### Results for crystals of space group Cmm2 that contain carbon: lattice parameter b, lattice parameter c and density

Listed below are the lattice parameter b, lattice parameter c and density of 12 crystals of space group Cmm2 that contain carbon, as calculated with PBE using GPAW 26.7.0.

<table>
<tr><th>crystal</th><th>b (Å)</th><th>c (Å)</th><th>density (g/cm³)</th></tr>
<tr><td>Zn3Cd3Te2C2</td><td>8.2859</td><td>6.877</td><td>6.6</td></tr>
<tr><td>Zn3Cd3Se2C2</td><td>8.2277</td><td>6.253</td><td>6.2</td></tr>
<tr><td>Zn3Cd3C2S2</td><td>8.1419</td><td>6.008</td><td>5.7</td></tr>
<tr><td>Si3Ge2PbC2</td><td>8.0565</td><td>5.469</td><td>5.5</td></tr>
<tr><td>Si3Ge2SnC2</td><td>7.8267</td><td>5.367</td><td>4.6</td></tr>
<tr><td>HfSi3Ge2C2</td><td>7.5471</td><td>5.640</td><td>5.4</td></tr>
<tr><td>TaSi3Ge2C2</td><td>7.4617</td><td>5.517</td><td>5.7</td></tr>
<tr><td>Si3Ge2C3</td><td>6.8121</td><td>4.775</td><td>4.0</td></tr>
<tr><td>Hf2NbMoC4</td><td>6.2137</td><td>5.391</td><td>10.2</td></tr>
<tr><td>Ta2NbMoC4</td><td>6.0429</td><td>5.213</td><td>11.0</td></tr>
<tr><td>Ti2NbMoC4</td><td>5.9951</td><td>5.208</td><td>6.3</td></tr>
<tr><td>NbW2MoC4</td><td>5.8974</td><td>5.108</td><td>11.7</td></tr>
</table>

In general, a larger lattice parameter b is accompanied by a larger lattice parameter c. An exception to this trend is Si3Ge2PbC2: its lattice parameter b is larger than that of HfSi3Ge2C2 (8.0565 Å vs 7.5471 Å), yet its lattice parameter c is smaller (5.469 Å vs 5.640 Å). When the crystals are divided according to whether they contain cadmium, the mean lattice parameter c is 6.379 Å for the 3 that do and 5.299 Å for those that do not. The largest lattice parameter c in the table is found for Zn3Cd3Te2C2, at 6.877 Å, and the smallest for Si3Ge2C3, at 4.775 Å. Calculations with PBE typically give slightly too large volumes and, as a consequence, slightly too low densities.